We compute the mean nearest-neighbour distance and density of 9 crystals of space group I-42m with PET-MAD-S 1.6, using UPET, and collect the results in the table. The mean atomic mass does not come from the calculations but follows from the formula.

| crystal | mean nearest-neighbour distance (Å) | density (g/cm³) | mean atomic mass (u) |
|---|---|---|---|
| GaIn3Te4 | 2.8988 | 6.005 | 115.6 |
| In2CdTe4 | 2.8235 | 5.615 | 121.8 |
| Ga4Bi2SbP | 2.5275 | 6.314 | 106.2 |
| Zn2InAgSe4 | 2.5059 | 5.511 | 83.7 |
| Zn2GaAgSe4 | 2.4548 | 5.454 | 78.0 |
| Zn2AlAgSe4 | 2.4419 | 5.105 | 72.7 |
| Cu2HgSbS4 | 2.3659 | 5.475 | 72.2 |
| Mg2AlAgS4 | 2.3468 | 2.940 | 39.0 |
| RbScTi2O6 | 2.0603 | 4.738 | 32.2 |

Where the mean atomic mass is higher, the mean nearest-neighbour distance is usually larger too. An exception is In2CdTe4, whose mean atomic mass of 121.8 u is higher than that of GaIn3Te4 (115.6 u), while its mean nearest-neighbour distance, 2.8235 Å, is smaller than that of GaIn3Te4, 2.8988 Å.